### Volume per atom, effective hole mass and minimum direct gap of crystals that contain sulfur

Listed below are the volume per atom, effective hole mass and minimum direct gap of 17 crystals that contain sulfur, as calculated with r2SCAN in the unnamed plane-wave code.

```
crystal	volume per atom (Å³)	hole mass (mₑ)	minimum direct gap (eV)
Zn2CdHg3Se3S3 (P31m)	25.28	0.18	0.532
MgCd2HgS4 (I-42m)	24.80	0.51	1.612
Sc2HgS4 (P-42m)	26.39	1.53	2.018
ZnBe3Te2S2 (R3m)	19.77	0.36	2.137
CsLiMoS4 (F-43m)	40.35	1.25	1.975
Na5LiS6 (Amm2)	21.48	0.97	2.004
SrSnS3 (P6_3mc)	26.01	0.70	0.583
Cd6TeS5 (C2)	26.82	0.34	1.293
Y2Si2S7 (C2/m)	24.47	0.97	2.307
Ba2SrS3 (Immm)	31.31	0.61	2.785
Al2Cu2SeS3 (C2)	19.12	0.72	2.019
NbCu3Se3S (R3m)	22.16	0.64	2.027
Hf2SN2 (P6_3/mmc)	14.20	0.45	2.337
Mg4TeSe2S (P3m1)	27.06	0.53	2.236
CsFeS2 (Immm)	29.63	1.33	1.618
Ga6S7 (P2_1/m)	19.22	1.40	0.497
AlAgSeS (I2_12_12_1)	22.82	1.05	2.167
```

If you sort the crystals by volume per atom, the effective hole mass does not rise or fall in any clear pattern. The largest volume per atom in the table belongs to CsLiMoS4, with 40.35 Å³, and the smallest to Hf2SN2, with 14.20 Å³.